## Point defects in crystals that contain vanadium: calculated outward shift of the neighbours and maximum shift of a host atom

For this part of the work we calculated the outward shift of the neighbours and maximum shift of a host atom of 13 point defects in crystals that contain vanadium, using PET-OMat-S as implemented in UPET, and the results are collected in the table below.

```
crystal    crystal structure                                             defect  mean outward shift of neighbours (Å)  max. shift of a host atom (Å)
Na3VO4                 I-42m                        V vacancy, cell of 31 atoms                                 −0.56                          1.589
V2MnFe                P4/mmm                Fe-on-Mn antisite, cell of 32 atoms                                  0.01                          0.013
ZrV2H2O6                   –                 H vacancy, sheet, cell of 32 atoms                                  0.13                          0.126
V3Si                   Pm-3n                       Si vacancy, cell of 31 atoms                                 −0.01                          0.040
HfTiV2O8                Cmm2          V vacancy (site 2 of 2), cell of 23 atoms                                  0.18                          0.677
Hf2TiVO8                  Pm   V-on-Hf antisite (site 2 of 2), cell of 24 atoms                                 −0.09                          0.158
BiVO4                 I4_1/a                       Bi vacancy, cell of 23 atoms                                  0.22                          0.562
V15Ru                  Pm-3m          V vacancy (site 2 of 4), cell of 31 atoms                                 −0.07                          0.075
TiVCo2Si2             Pmn2_1  Si-on-Co antisite (site 2 of 2), cell of 24 atoms                                  0.13                          0.170
NbVC2                  P-6m2                 Nb-on-V antisite, cell of 36 atoms                                  0.07                          0.070
VAl                  WC type                        V vacancy, cell of 35 atoms                                  0.02                          0.061
Zr2V2SiGe               P4mm                       Ge vacancy, cell of 23 atoms                                 −0.03                          0.050
VCu3Se4                P-43m                 V-on-Cu antisite, cell of 32 atoms                                 −0.01                          0.046
```

Among these crystals, the Bi vacancy in BiVO4 has the largest outward shift of the neighbours, at 0.22 Å, while the V vacancy in Na3VO4 has the smallest, at −0.56 Å. The outward shift of the neighbours and the maximum shift of a host atom do not appear to be connected in any clear way for these crystals.